Calculated values for crystals that contain germanium: densities of states near the Fermi level

Collected below are the densities of states near the Fermi level of 9 crystals that contain germanium, obtained from revPBE calculations carried out with VASP. Relaxation of the crystal structures had been carried out with PBE before the present calculations. The column for mean atomic mass stands apart from the others, being derived from the formula rather than calculated.

```
crystal            DOS within 0.2 eV of the Fermi level (states/eV per atom)  mean atomic mass (u)
Ge3Sn (P-4m2)                                                           0.06                  84.1
MnMoGe2 (P2_1)                                                          0.56                  74.0
Pt2SiGe (Pmn2_1)                                                        0.25                 122.7
NiGe (Pnma)                                                             0.30                  65.7
ZnAuGe2 (Pmn2_1)                                                        0.41                 101.9
Pt2SiGe (Pmma)                                                          0.18                 122.7
TiTaSiGe (Pmn2_1)                                                       0.62                  82.4
Si6GeC (Pm)                                                             0.08                  31.6
WMoSi2Ge2 (Amm2)                                                        0.14                  80.2
```

No clear relation between mean atomic mass and density of states near the Fermi level emerges from this table. Within this set, TiTaSiGe shows the highest density of states near the Fermi level and Ge3Sn the lowest.